Below are 11 sheets that contain selenium. For each, ionisation energy and band gap were calculated with LDA, using PySCF 2.15.1. Before these calculations, the structures had been relaxed with rev-vdW-DF2.

| crystal | form | ionisation energy (eV) | band gap (eV) |
|---|---|---|---|
| WSe2 | single layer | 5.13 | 1.65 |
| MoSe2 | turned 180°, Se over a hollow | 5.25 | 1.24 |
| PtSn3Se8 | single layer | 6.05 | 0.89 |
| PdPtSe2S2 | 2 layers | 5.13 | 0.82 |
| PtSnSe2S2 | single layer | 5.57 | 0.79 |
| GeSe | 4 layers | 4.69 | 0.78 |
| SnSe | 3 layers | 4.68 | 0.61 |
| Ge2TeSe | single layer | 4.43 | 0.58 |
| Sn4TeSe2S | 2 layers | 4.40 | 0.39 |
| Sb4Te3Se3 | 2 layers | 4.93 | 0.25 |
| Ge2Sb2Se5 | 2 layers | 5.08 | 0.22 |

Where the ionisation energy is higher, the band gap is mostly larger too. Ge2Sb2Se5 does not follow this. Its ionisation energy is higher than that of SnSe, 5.08 eV against 4.68 eV. Yet its band gap is smaller: 0.22 eV against 0.61 eV. PdPtSe2S2 and Ge2Sb2Se5 have nearly the same ionisation energy, 5.13 eV and 5.08 eV. Their band gap differs clearly: 0.82 eV against 0.22 eV.